Calculated density, minimum direct gap and effective electron mass of crystals that contain bismuth

The following table holds calculated values. It gives the density, minimum direct gap and effective electron mass for 8 crystals that contain bismuth. The calculations used PBE+D3(BJ) in VASP.

```
crystal,structure,density (g/cm³),minimum direct gap (eV),electron mass (mₑ)
Bi2Te2S,R3m,7.67,0.60,0.137
Bi2SeS2,Pm,7.05,0.49,0.175
Bi2Sb2Se3S3,R3m,6.37,0.32,0.190
InBi2SbSe6,R3m,6.97,0.32,0.197
Bi2Se3,Pnma,7.92,0.91,0.260
AgBiH4O4,P2/m,5.71,1.11,0.587
AuBiCl4,C2/m,5.27,1.09,0.718
Hg3Bi2S2Cl8,C2/m,5.65,3.00,1.510
```

In most cases, the crystal with the higher density has the smaller effective electron mass. Compare Bi2Se3 with Bi2SeS2. The density is higher for Bi2Se3 (7.92 g/cm³ against 7.05 g/cm³). The effective electron mass is larger for Bi2Se3 (0.260 mₑ against 0.175 mₑ). This runs against the tendency.

Not every crystal here has necessarily been made. The calculations cannot tell us which ones can be. Some exist only on paper.